Below are the defect formation energy, maximum gap near the Fermi level and maximum shift of a host atom of 7 point defects in crystals that contain tellurium. All values were calculated with r2SCAN+D3(BJ), using VASP 6.6.1.

| crystal | crystal structure | defect | defect formation energy (eV) | max. gap near the Fermi level (eV) | max. shift of a host atom (Å) |
|---|---|---|---|---|---|
| W2TeSeS2 | P3m1 | Se-on-Te antisite, cell of 24 atoms | -1.087 | 0.716 | 0.0 |
| In2TeSe | Pmn2_1 | Se-on-Te antisite (site 1 of 2), cell of 32 atoms | -0.394 | 0.681 | 0.1 |
| BiTeI | P3m1 | I-on-Te antisite, cell of 27 atoms | 0.531 | 1.517 | 0.1 |
| ScSb3Te2Se4 | R3m | H interstitial, cell of 31 atoms | 1.139 | 0.665 | 0.2 |
| Mo2TeSeS2 | P3m1 | Te-on-S antisite (site 2 of 2), cell of 24 atoms | 1.232 | 0.521 | 0.1 |
| PbBi4Te7 | P-3m1 | Pb interstitial, cell of 37 atoms | 1.499 | 0.480 | 0.5 |
| Mo4Te3SeS4 | Cm | Te-on-Mo antisite (next to 4 S and 2 Te), cell of 24 atoms | 5.173 | 0.237 | 0.4 |

The defect formation energy tends to fall as the maximum gap near the Fermi level rises. The I-on-Te antisite in BiTeI and the Se-on-Te antisite in W2TeSeS2 run against this tendency. The I-on-Te antisite in BiTeI has the larger maximum gap near the Fermi level, 1.517 eV against 0.716 eV, but its defect formation energy, 0.531 eV, is higher than the -1.087 eV of the Se-on-Te antisite in W2TeSeS2. The largest maximum gap near the Fermi level belongs to the I-on-Te antisite in BiTeI (1.517 eV), the smallest maximum gap near the Fermi level to the Te-on-Mo antisite in Mo4Te3SeS4 (0.237 eV). Convention: neutral defects, with energies for atoms exchanged with the pure elements.